Densities of states near the Fermi level of crystals of three elements

For 11 crystals of three elements, I computed the densities of states near the Fermi level with VASP at the r2SCAN level, and the results are collected in the following table. The crystal structures were relaxed beforehand with a different method, PBEsol. The mean atomic mass is fixed by the formula of each crystal and is therefore not a calculated result.

| crystal | structure | DOS within 0.2 eV of the Fermi level (states/eV per atom) | mean atomic mass (u) |
|---|---|---|---|
| Mn3GeC | Pm-3m | 0.94 | 50 |
| Tl2Ni3S2 | R-3m | 0.55 | 93 |
| Ga2InBi3 | P-3m1 | 0.46 | 147 |
| Al2CuRu | Cmme | 0.46 | 55 |
| NbVC | P3m1 | 0.42 | 52 |
| SrCo2Ge2 | I4/mmm | 0.36 | 70 |
| Ge2SnAs | Pmm2 | 0.36 | 85 |
| Al2NiPt | Pmn2_1 | 0.33 | 77 |
| Sr2MoO4 | I4/mmm | 0.33 | 48 |
| Al2CoIr | Pmma | 0.31 | 76 |
| NbWSi4 | C2/m | 0.24 | 65 |

In this table, the mean atomic mass and the density of states near the Fermi level show no clear relation to each other.